Computed defect formation energy and density of states near the Fermi level of selected point defects in crystals that contain copper

This entry collects calculated values of the defect formation energy and density of states near the Fermi level for 8 point defects in crystals that contain copper. All calculations were carried out in the unnamed plane-wave code at the r2SCAN level.

```
crystal      crystal structure                                                       defect  defect formation energy (eV)  DOS within 0.4 eV of the Fermi level (states/eV per atom)
CuAsS                     Pnma                            Cu interstitial, cell of 25 atoms                           1.8                                                      0.146
BaCuAs                P6_3/mmc                             F interstitial, cell of 25 atoms                          −4.0                                                      0.186
In5CuSe8                 F-43m  Cu-on-Se antisite (next to 1 Cu and 3 In), cell of 28 atoms                           3.3                                                      0.187
MgAl2Cu                   Cmcm                          Mg-on-Cu antisite, cell of 32 atoms                           2.0                                                      0.246
Cu5AuSn2                  Amm2                                 Au vacancy, cell of 31 atoms                           0.4                                                      0.277
Al6CoNiCu2                P3m1         Al vacancy (next to 3 Cu and 3 Ni), cell of 29 atoms                           2.4                                                      0.282
La2CuIr4Si3              P-4m2                   Ir vacancy (site 2 of 3), cell of 29 atoms                           2.6                                                      0.492
ScInCu                P6_3/mmc                            Sc interstitial, cell of 37 atoms                           1.3                                                      0.622
```

Of all entries, the defect formation energy is highest for the Cu-on-Se antisite in In5CuSe8 and lowest for the F interstitial in BaCuAs, the values being 3.3 eV and −4.0 eV respectively. For this set of crystals, knowing the defect formation energy gives little indication of the density of states near the Fermi level.

The defect energies are for neutral defects, with atoms exchanged with the pure elements.